The table lists band gaps for 10 crystals of space group Pmmm that contain oxygen, calculated at the LAK level with VASP. Before these calculations, each structure was relaxed with PBE. Unlike the other columns, the mean atomic mass is fixed by the formula alone.

| crystal | band gap (eV) | mean atomic mass (u) |
|---|---|---|
| CaCuSO | 0.00 | 37.9 |
| Ir2RuWO8 | 0.00 | 66.4 |
| HfTiWMoO8 | 0.00 | 52.8 |
| Ta3WO8 | 0.00 | 71.2 |
| Nb3WO8 | 0.00 | 49.2 |
| Sr2Zr2Te3O3 | 0.34 | 78.8 |
| Sr2Zr2Se3O3 | 1.22 | 64.3 |
| Sr2Zr2S3O3 | 1.49 | 50.2 |
| Hf3GeO8 | 2.25 | 61.3 |
| HfSn3O8 | 2.34 | 55.2 |

Replacing one element by its heavier group neighbours lowers the band gap each time: Sr2Zr2S3O3 1.49 eV, Sr2Zr2Se3O3 1.22 eV, Sr2Zr2Te3O3 0.34 eV. Sorting by mean atomic mass reveals no consistent pattern in the band gap. Crystals that contain tungsten (4 in total) average 0.00 eV in band gap, the others 1.27 eV.